**Crystals that contain hydrogen, calculated band gap, volume per atom and formation energy**

The table lists band gap, volume per atom and formation energy for 9 crystals that contain hydrogen, calculated with rVV10 in the unnamed code. The mean atomic mass column comes from the formula alone.

```
crystal,mean atomic mass (u),band gap (eV),volume per atom (Å³),formation energy (eV/atom)
MgH6C2 (P2_1/c),6,3.36,8.54,-0.160
H8C13O (P2/c),8,2.44,9.33,-0.129
LiCoH4O4 (P-1),13,1.18,7.18,-1.283
TeH4C9N2 (C2/m),17,0.00,11.00,0.097
TeH4CN2 (P2_1/c),21,2.79,14.50,-0.087
Te4H6C13 (P-1),29,1.15,15.95,0.262
CoAuH4O4 (P-1),32,0.00,9.99,-0.828
CoPbH3 (Cmcm),54,0.00,11.73,0.241
Te6H2C7 (P-1),57,0.15,20.94,0.621
```

In most cases a crystal with a higher formation energy also has a larger volume per atom. The trend does not hold for MgH6C2 and CoAuH4O4. MgH6C2 has the higher formation energy, −0.160 eV/atom against −0.828 eV/atom, but its volume per atom is smaller, 8.54 Å³ against 9.99 Å³. Mean formation energy: −0.747 eV/atom for the 3 crystals that contain oxygen, 0.162 eV/atom for the rest. Te6H2C7 has the highest formation energy (0.621 eV/atom), LiCoH4O4 the lowest formation energy (−1.283 eV/atom).